### Crystals of space group P-4m2 that contain antimony: elastic constant C44, transverse speed of sound and lattice parameter a

This table contains calculated values of elastic constant C44, transverse speed of sound and lattice parameter a for 11 crystals of space group P-4m2 that contain antimony. All calculations were done in UPET 0.3.1 using PET-MAD-S 1.6.

| crystal | C44 (GPa) | transverse speed of sound (km/s) | a (Å) |
|---|---|---|---|
| Cs2AgBiSb2 | 6.2 | 1.124 | 5.3514 |
| In3AgSb2Te2 | 18.0 | 1.608 | 4.5980 |
| InAlSb2 | 30.0 | 2.127 | 4.4869 |
| GaInSb2 | 31.6 | 2.076 | 4.4745 |
| Ga3InSb4 | 33.9 | 2.167 | 4.4074 |
| GaAlSb2 | 35.3 | 2.360 | 4.3577 |
| AlGa3Sb4 | 36.0 | 2.309 | 4.3513 |
| Al4Sb3As | 41.1 | 2.753 | 4.2764 |
| Al2SbP | 46.4 | 3.200 | 4.1000 |
| InBSb2 | 41.1 | 2.253 | 4.0389 |
| Zr2AlSb3 | 44.1 | 2.710 | 3.9576 |

The highest transverse speed of sound in the table is that of Al2SbP, 3.200 km/s, and the lowest is that of Cs2AgBiSb2, 1.124 km/s. A higher elastic constant C44 usually goes together with a higher transverse speed of sound in this table. The trend is broken by InBSb2 and GaAlSb2. With 41.1 GPa, InBSb2 has a higher elastic constant C44 than GaAlSb2 with 35.3 GPa, but the transverse speed of sound of InBSb2 (2.253 km/s) is lower than that of GaAlSb2 (2.360 km/s). For the 6 crystals that contain aluminium, the mean transverse speed of sound is 2.577 km/s. The rest have a mean of 1.846 km/s.